Here are 12 point defects in crystals that contain silicon, each with its maximum shift of a host atom and maximum gap near the Fermi level. None of these numbers is measured. They come from PBE calculations that I ran in GPAW.

```
crystal,crystal structure,defect,max. shift of a host atom (Å),max. gap near the Fermi level (eV)
Si4SnC5,Imm2,"Si-on-C antisite (next to 3 Si), cell of 30 atoms",0.270,0.517
Si4Ge,C2/m,"Ge-on-Si antisite (site 1 of 4), cell of 30 atoms",0.045,0.699
Si2Ge,Cm,"Li interstitial, cell of 37 atoms",0.081,0.338
SiC,R3m,"C vacancy, −1% biaxial strain in the (111) plane, cell of 53 atoms",0.046,1.300
Si3Ge5,P-43m,"Ge vacancy (next to 4 Ge), cell of 31 atoms",0.169,0.202
ZnSiCl6,R-3,"Si-on-Zn antisite, cell of 32 atoms",0.071,1.655
SiGe,Pmc2_1,"Ge-on-Si antisite (next to 3 Ge and 1 Si), cell of 24 atoms",0.049,0.562
TiSiC2,P3m1,"C-on-Si antisite (site 2 of 2), cell of 32 atoms",0.209,0.839
Si3N4,I-43d,"Si vacancy, cell of 27 atoms",0.158,3.297
SiGe2,Pm,"O interstitial, cell of 25 atoms",0.455,0.291
Si3Ge,R3m,"Si-on-Ge antisite, cell of 28 atoms",0.044,0.642
Si3Ge3N8,Pm,"Ge vacancy (site 1 of 3), cell of 27 atoms",0.205,2.189
```

In this table I find no clear connection between the maximum gap near the Fermi level and the maximum shift of a host atom.